**Computed formation energy and band gap for crystals of four elements**

The 8 crystals of four elements in the table were treated with PBE+D3(BJ) in CP2K 2026.2, and their formation energy and band gap are given as calculated. The mean atomic mass is not a calculated result but follows directly from the chemical formula.

| crystal | structure | formation energy (eV/atom) | band gap (eV) | mean atomic mass (u) |
|---|---|---|---|---|
| Mg2GeSnO4 | Pm | −1.69 | 1.39 | 38 |
| Li2GePbS4 | I-4 | −0.83 | 1.08 | 53 |
| MgAlSe2I | P2/m | −0.72 | 0.95 | 67 |
| AgBiTeSe | R3m | −0.07 | 0.50 | 131 |
| Al5SbAs2P2 | R3m | −0.40 | 0.33 | 47 |
| InBi2SbTe6 | R3m | −0.25 | 0.00 | 142 |
| Si5GeSnC5 | Pm | 0.26 | 0.00 | 33 |
| Ba2SrSnH8 | P4mm | −0.35 | 0.00 | 41 |

Si5GeSnC5 has the highest formation energy in the table, at 0.26 eV/atom, and Mg2GeSnO4 the lowest, at −1.69 eV/atom. Ordered by band gap, the crystals fall roughly into the reverse order of formation energy. AgBiTeSe is an exception: its band gap is larger than that of Ba2SrSnH8 (0.50 eV against 0.00 eV), yet its formation energy is higher (−0.07 eV/atom against −0.35 eV/atom).